## Distance to the site's neighbours and change in volume per atom across a set of point defects in crystals that contain nickel

Here are the distance to the site's neighbours and change in volume per atom I got for 12 point defects in crystals that contain nickel. All values were calculated in LAMMPS with EAM.

```json
[
  {"crystal": "FeNi", "crystal structure": "P4/mmm", "defect": "6.25% Pt, +0.75% biaxial strain in the (001) plane", "mean distance to neighbours (Å)": 2.5419, "change in volume (%)": 0.15},
  {"crystal": "Fe3Ni2", "crystal structure": "P4/mmm", "defect": "12.5% Pt", "mean distance to neighbours (Å)": 2.5534, "change in volume (%)": 0.56},
  {"crystal": "Ni3Pd", "crystal structure": "P4/mmm", "defect": "12.5% Ag", "mean distance to neighbours (Å)": 2.6557, "change in volume (%)": 0.68},
  {"crystal": "Ni2Pt", "crystal structure": "P-3m1", "defect": "12.5% Al", "mean distance to neighbours (Å)": 2.6182, "change in volume (%)": 3.89},
  {"crystal": "NiPd", "crystal structure": "C2/m", "defect": "5.56% Ag", "mean distance to neighbours (Å)": 2.7046, "change in volume (%)": 1.36},
  {"crystal": "Fe3Ni8Pt", "crystal structure": "Pmmm", "defect": "3.12% Co", "mean distance to neighbours (Å)": 2.5027, "change in volume (%)": 0.05},
  {"crystal": "CoNiPd2", "crystal structure": "P4/mmm", "defect": "25% Cu", "mean distance to neighbours (Å)": 2.6623, "change in volume (%)": 0.27},
  {"crystal": "Ni3Pt4", "crystal structure": "Cm", "defect": "16.7% Ag", "mean distance to neighbours (Å)": 2.6951, "change in volume (%)": 3.45},
  {"crystal": "Fe3Co2Ni", "crystal structure": "P4/mmm", "defect": "11.1% Pt", "mean distance to neighbours (Å)": 2.4875, "change in volume (%)": -0.09},
  {"crystal": "Ni", "crystal structure": "hcp", "defect": "6.25% Pt", "mean distance to neighbours (Å)": 2.5227, "change in volume (%)": 0.41},
  {"crystal": "Ni7Pt", "crystal structure": "Fm-3m", "defect": "3.57% Au", "mean distance to neighbours (Å)": 2.5635, "change in volume (%)": 1.64},
  {"crystal": "Fe3Ni4Pd4Pt", "crystal structure": "Pm", "defect": "25% Ag", "mean distance to neighbours (Å)": 2.6935, "change in volume (%)": 1.56}
]
```

Crystals with a larger distance to the site's neighbours mostly had a larger change in volume per atom as well. This did not hold for NiPd with 5.56% Ag compared with Ni2Pt with 12.5% Al. With a larger distance to the site's neighbours of 2.7046 Å against 2.6182 Å, NiPd with 5.56% Ag still had a smaller change in volume per atom, 1.36 % against 3.89 %. Of all the crystals in the table, Ni2Pt with 12.5% Al came out with the largest change in volume per atom, 3.89 %, while Fe3Co2Ni with 11.1% Pt came out with the smallest change in volume per atom, −0.09 %.